Here we collect the density and volume per atom of 8 crystals of three elements. Every value was calculated with PBE, using VASP.

```json
[
  {"crystal": "KInCu (half-Heusler)", "density (g/cm³)": 3.98, "volume per atom (Å³)": 30.23},
  {"crystal": "Pb2SeS (P2_1/m)", "density (g/cm³)": 7.64, "volume per atom (Å³)": 28.55},
  {"crystal": "YGaTl (P-62m)", "density (g/cm³)": 8.28, "volume per atom (Å³)": 24.28},
  {"crystal": "CuAuSn2 (P3m1)", "density (g/cm³)": 9.63, "volume per atom (Å³)": 21.46},
  {"crystal": "TaNb3Sb4 (Pmm2)", "density (g/cm³)": 9.17, "volume per atom (Å³)": 21.43},
  {"crystal": "SiGeO4 (Imm2)", "density (g/cm³)": 2.37, "volume per atom (Å³)": 19.22},
  {"crystal": "MgNi2Sn (Heusler)", "density (g/cm³)": 7.33, "volume per atom (Å³)": 14.75},
  {"crystal": "Sr2RhO4 (I4/mmm)", "density (g/cm³)": 5.78, "volume per atom (Å³)": 14.04}
]
```

Sorting by density leaves the volume per atom scattered without a clear pattern. A crystal's density equals the mean atomic mass over the volume per atom. In practice the mass is given in u and the volume in Å³, and the quotient times 1.6605 is the density in g/cm³. No crystal here goes above the volume per atom of KInCu, which is 30.23 Å³, or below that of Sr2RhO4, which is 14.04 Å³.